The table below lists 15 point defects in crystals that contain palladium with their density of states near the Fermi level and maximum atomic spin moment. All values were calculated with r2SCAN in the unnamed code. Before running these calculations, we relaxed all structures with PBEsol.

| crystal | crystal structure | defect | DOS within 0.4 eV of the Fermi level (states/eV per atom) | max. spin moment of an atom (μB) |
|---|---|---|---|---|
| MnInPd2Rh2 | Pm | 25% Au | 0.712 | 3.98 |
| MnFe2Ni5Pd4 | Pmm2 | 20% Co | 0.572 | 3.75 |
| FePd3 | Cu3Au type | Pd vacancy, cell of 31 atoms | 0.679 | 3.53 |
| Fe3Ni4Pd3Pt2 | P2/m | 12.5% Cu | 0.627 | 3.41 |
| FeNi4Pd2Pt | Pmm2 | Ni vacancy (site 4 of 4), −0.5% biaxial strain in the (010) plane, cell of 31 atoms | 0.841 | 3.25 |
| Ni5Pd2Pt | P4/mmm | 25% Fe | 1.010 | 3.21 |
| Fe3NiPdPt | Amm2 | Ru-doped, cell of 36 atoms | 0.572 | 3.16 |
| Fe4Co3Pd | Im-3m | Co vacancy, cell of 31 atoms | 0.619 | 3.15 |
| Fe6PdPt | P4/mmm | Ni-doped, cell of 32 atoms | 0.773 | 3.04 |
| Fe12PdPt3 | I4/mmm | Pt vacancy (site 2 of 2), cell of 31 atoms | 0.836 | 3.03 |
| Ni2Pd2SiGe3 | Pm | 25% Mn, +3% biaxial strain in the (001) plane | 0.323 | 2.92 |
| Co5Pd | Cm | Co vacancy (site 4 of 5), cell of 35 atoms | 0.836 | 2.00 |
| CoPdSi | P-62m | As-doped, cell of 27 atoms | 0.550 | 1.22 |
| NiPd | C2/m | Pd vacancy (next to 10 Ni and 2 Pd), cell of 23 atoms | 0.959 | 1.03 |
| CePd2Si2 | I4/mmm | Al-doped, −1.6% biaxial strain in the (001) plane, cell of 25 atoms | 0.981 | 0.66 |

Sorting by density of states near the Fermi level does not bring any clear order into maximum atomic spin moment for this set. Taking only the 3 crystals that contain silicon, the mean maximum atomic spin moment comes to 1.60 μB. The rest of the table gives 3.04 μB. Among these crystals, MnInPd2Rh2 with 25% Au has the largest maximum atomic spin moment (3.98 μB) and Al-doped CePd2Si2 the smallest (0.66 μB).